Listed here are 13 barium-doped crystals with their maximum gap near the Fermi level and change in volume per atom. The values were calculated with r2SCAN, using VASP.

<table>
<tr><th>crystal</th><th>crystal structure</th><th>defect</th><th>max. gap near the Fermi level (eV)</th><th>change in volume (%)</th></tr>
<tr><td>YClO</td><td>P4/nmm</td><td>Ba-doped, cell of 24 atoms</td><td>5.4</td><td>7.691</td></tr>
<tr><td>KBe2BO3F2</td><td>R32</td><td>Ba-doped, cell of 36 atoms</td><td>6.5</td><td>4.787</td></tr>
<tr><td>KCl</td><td>rock salt</td><td>Ba-doped, cell of 32 atoms</td><td>5.6</td><td>3.587</td></tr>
<tr><td>KMgH3</td><td>cubic perovskite</td><td>Ba-doped, cell of 40 atoms</td><td>3.0</td><td>3.421</td></tr>
<tr><td>K2ZrO3</td><td>Pnma</td><td>Ba-doped, cell of 24 atoms</td><td>4.1</td><td>1.751</td></tr>
<tr><td>Sr3Sc2O6</td><td>I4/mmm</td><td>Ba-doped, cell of 33 atoms</td><td>2.8</td><td>1.745</td></tr>
<tr><td>SrCaTi2O6</td><td>I-42m</td><td>Ba-doped, cell of 40 atoms</td><td>2.6</td><td>1.046</td></tr>
<tr><td>K2MoO4</td><td>C2/m</td><td>Ba-doped, cell of 28 atoms</td><td>3.6</td><td>0.813</td></tr>
<tr><td>K4ZnAsP</td><td>R3m</td><td>Ba-doped, cell of 28 atoms</td><td>1.2</td><td>0.029</td></tr>
<tr><td>Rb2NaFeF6</td><td>Fm-3m</td><td>Ba-doped, cell of 40 atoms</td><td>2.8</td><td>-0.042</td></tr>
<tr><td>K4HgP2</td><td>R-3m</td><td>Ba-doped, cell of 28 atoms</td><td>1.3</td><td>-0.143</td></tr>
<tr><td>Rb2SnBr6</td><td>Fm-3m</td><td>Ba-doped, cell of 36 atoms</td><td>2.4</td><td>-1.310</td></tr>
<tr><td>Rb2PdCl6</td><td>Fm-3m</td><td>Ba-doped, cell of 36 atoms</td><td>1.4</td><td>-2.201</td></tr>
</table>

No crystal in the table exceeds the change in volume per atom of Ba-doped YClO, which is 7.691 %, and none falls below that of Ba-doped Rb2PdCl6, which is -2.201 %. On the whole, the change in volume per atom is larger where the maximum gap near the Fermi level is larger.

Compared with Ba-doped K4ZnAsP, Ba-doped Rb2SnBr6 has the larger maximum gap near the Fermi level (2.4 eV against 1.2 eV) and yet the smaller change in volume per atom (-1.310 % against 0.029 %). Crystals that contain rubidium, 3 in number, show a mean change in volume per atom of -1.184 %, compared with 2.473 % for the rest.